**Longitudinal speed of sound and Debye temperature of crystals that contain oxygen**

For 12 crystals that contain oxygen, the table gives the longitudinal speed of sound and Debye temperature as calculated with PET-OMat-S in UPET 0.3.1. Unlike the other columns, the mean atomic mass is taken from the formula.

| crystal | structure | longitudinal speed of sound (km/s) | elastic Debye temperature (K) | mean atomic mass (u) |
|---|---|---|---|---|
| HfVO4 | R-3m | 7.037 | 572.4 | 48.90 |
| FeNi4GeO8 | F-43m | 6.628 | 505.6 | 35.09 |
| NaLiMgMn3O8 | R3m | 6.590 | 547.6 | 24.79 |
| IrRuW2O10 | Cm | 6.473 | 482.9 | 58.64 |
| YO | rock salt | 6.129 | 500.1 | 52.45 |
| Ir2WMoO8 | P-1 | 6.013 | 445.4 | 66.02 |
| MgZnMo2O8 | P2 | 5.911 | 405.1 | 34.13 |
| ZrSiO4 | C2 | 5.641 | 398.2 | 30.55 |
| SrNi2O3 | Cmmm | 5.357 | 431.8 | 42.17 |
| SnPbO3 | cubic perovskite | 5.316 | 410.7 | 74.78 |
| NbAg2BiO6 | R-3 | 5.241 | 376.5 | 61.36 |
| CdCuO2 | P3m1 | 4.456 | 221.7 | 51.99 |

On the whole, the Debye temperature is higher where the longitudinal speed of sound is higher. Compare MgZnMo2O8 and SrNi2O3: the longitudinal speed of sound of MgZnMo2O8 is higher (5.911 km/s against 5.357 km/s), but its Debye temperature is lower (405.1 K against 431.8 K). ZrSiO4 also deviates. Its longitudinal speed of sound of 5.641 km/s is higher than the 5.316 km/s of SnPbO3, but its Debye temperature of 398.2 K is lower than the 410.7 K of SnPbO3. The longitudinal speed of sound ranges from 4.456 km/s for CdCuO2 to 7.037 km/s for HfVO4.